Results for crystals of space group P4mm: maximum atomic spin moment and formation energy

This table gives the maximum atomic spin moment and formation energy for 15 crystals of space group P4mm. The values come from calculations with PBEsol, done in VASP 6.6.1.

```
crystal     max. spin moment of an atom (μB)  formation energy (eV/atom)
Fe2Pd3Pt3                                3.2                       −0.13
CoNi3Pt4                                 1.9                       −0.04
Mn2Cu2PbAs                               3.7                        0.23
FeCu2WSb2                                1.7                        0.36
Co3Au3Sb2                                1.5                        0.15
Mn3Ru3Sn2                                2.8                        0.18
Nb5Co11                                  0.8                       −0.12
Al2CoNi                                  0.7                       −0.33
GaCoCu2                                  0.3                       −0.04
EuHfCl2O2                                6.5                       −2.82
MnFeCo3Ni3                               2.6                       −0.01
TiAlNiCu                                 0.2                       −0.37
FeCoNi2                                  2.5                       −0.01
Fe2CoPt                                  2.9                       −0.09
ScMnCoMo                                 1.0                       −0.04
```

For these crystals, the maximum atomic spin moment and the formation energy appear unrelated. The formation energy of FeCu2WSb2 is 0.36 eV/atom, the highest in the table. The formation energy of EuHfCl2O2 is −2.82 eV/atom, the lowest.